### Computed isotopically pure lattice thermal conductivity at 300 K, mean nearest-neighbour distance and density of selected crystals of space group R3m

For 12 crystals of space group R3m, the isotopically pure lattice thermal conductivity at 300 K, mean nearest-neighbour distance and density given below were obtained from r2SCAN calculations performed in the unnamed code. The mean atomic mass requires no calculation, since it is fixed by the chemical formula.

| crystal | lattice thermal conductivity at 300 K, single isotopes (W/(m K)) | mean atomic mass (u) | mean nearest-neighbour distance (Å) | density (g/cm³) |
|---|---|---|---|---|
| Ga2In5N7 | 48 | 58 | 2.071 | 6.69 |
| AlN | 226 | 20 | 1.890 | 3.26 |
| Cd5Te2Se2S | 4 | 101 | 2.661 | 5.47 |
| Ga7Sb3As4 | 20 | 82 | 2.503 | 5.40 |
| Al7Sb3As4 | 36 | 61 | 2.512 | 3.95 |
| AlGa2In2Sb5 | 13 | 100 | 2.706 | 5.30 |
| AlGa3InP5 | 37 | 51 | 2.376 | 3.93 |
| Al7Sb2As2P3 | 28 | 48 | 2.445 | 3.40 |
| Al2GaIn2P5 | 33 | 51 | 2.398 | 3.75 |
| In7Sb6As | 11 | 115 | 2.795 | 5.57 |
| AlIn4As5 | 17 | 86 | 2.583 | 5.23 |
| Ga2In5Sb7 | 10 | 112 | 2.764 | 5.56 |

AlN has the highest isotopically pure lattice thermal conductivity at 300 K in the table (226 W/(m K)), and Cd5Te2Se2S the lowest isotopically pure lattice thermal conductivity at 300 K (4 W/(m K)). A higher isotopically pure lattice thermal conductivity at 300 K generally goes with a smaller mean nearest-neighbour distance in this set. Comparing Al7Sb3As4 with Al7Sb2As2P3 gives a counterexample. The isotopically pure lattice thermal conductivity at 300 K of Al7Sb3As4 (36 W/(m K)) exceeds that of Al7Sb2As2P3 (28 W/(m K)), while the mean nearest-neighbour distance of Al7Sb3As4 (2.512 Å) is larger than that of Al7Sb2As2P3 (2.445 Å). A similar departure occurs for In7Sb6As and Cd5Te2Se2S. Although In7Sb6As has the higher isotopically pure lattice thermal conductivity at 300 K (11 W/(m K), compared with 4 W/(m K) for Cd5Te2Se2S), the mean nearest-neighbour distance of In7Sb6As is larger, at 2.795 Å against 2.661 Å.